Below are 9 crystals of space group R3m that contain arsenic. Their lattice parameter a and elastic constant C13 were calculated using r2SCAN as implemented in VASP.

```
crystal	a (Å)	C13 (GPa)
In2SbAs	4.48	27.2
InCdAsTe	4.44	29.4
Al2SbAs	4.19	32.4
GaInAs2	4.17	33.2
Al3GaBiAs3	4.13	30.7
AlCdAsSe	4.12	38.9
GaAlAs2	4.01	34.9
Al3GaAs3P	3.98	38.2
B2SbAs	3.56	36.2
```

In most cases a crystal with a higher elastic constant C13 has a smaller lattice parameter a. Compare AlCdAsSe and B2SbAs: 38.9 GPa against 36.2 GPa for the elastic constant C13, but 4.12 Å against 3.56 Å for the lattice parameter a, so the lattice parameter a of AlCdAsSe is larger despite its higher elastic constant C13. The highest elastic constant C13 belongs to AlCdAsSe (38.9 GPa), the lowest elastic constant C13 to In2SbAs (27.2 GPa). Splitting the table, the 3 crystals that contain indium give a mean elastic constant C13 of 29.9 GPa, the remainder 35.2 GPa.